**Change in volume per atom and distance to the site's neighbours in a set of point defects in crystals that contain aluminium**

This table presents the change in volume per atom and distance to the site's neighbours of 11 point defects in crystals that contain aluminium. The values were computed with PET-MAD-S 1.6+D3(BJ) using UPET.

\begin{tabular}{lrrrr}
\hline
crystal & crystal structure & defect & change in volume (\%) & mean distance to neighbours (Å) \\
\hline
Al3Ga4P3N4 & Cm & 25\% C & 1.06 & 1.962 \\
Ga3AlN4 & Cm & 8.33\% Zn & 0.42 & 1.988 \\
AlGa5P2N4 & Cm & 25\% C & 0.80 & 1.992 \\
Li2AlGaO4 & C222\_1 & Cd-doped, cell of 32 atoms & 3.81 & 2.195 \\
AlIn3P4 & P-43m & Si-doped, cell of 32 atoms & -0.68 & 2.289 \\
Al2GaP3 & P3m1 & Zn-doped, cell of 24 atoms & 0.03 & 2.343 \\
Al4Ga4SbAs7 & Pm & Zn-doped, cell of 32 atoms & -0.32 & 2.437 \\
AlInAsP & R3m & Mg-doped, −1.5\% biaxial strain in the (0001) plane, cell of 28 atoms & -0.09 & 2.497 \\
AlGaIn2As2P2 & Cm & Sn-doped, cell of 32 atoms & 0.19 & 2.542 \\
Al4Sb3As & P-43m & Si-doped, cell of 32 atoms & -0.52 & 2.558 \\
InAlSb2 & P3m1 & P-doped, cell of 36 atoms & -1.74 & 2.567 \\
\hline
\end{tabular}

As a rule, those crystals whose distance to the site's neighbours is larger have a change in volume per atom that is smaller. Not every pair follows the trend. Sn-doped AlGaIn2As2P2, whose distance to the site's neighbours is larger than that of Si-doped AlIn3P4 (2.542 Å versus 2.289 Å), has a change in volume per atom of 0.19 %, which is larger than the -0.68 % found for Si-doped AlIn3P4. The 3 crystals that contain nitrogen have a mean distance to the site's neighbours of 1.981 Å, compared with 2.429 Å for the others.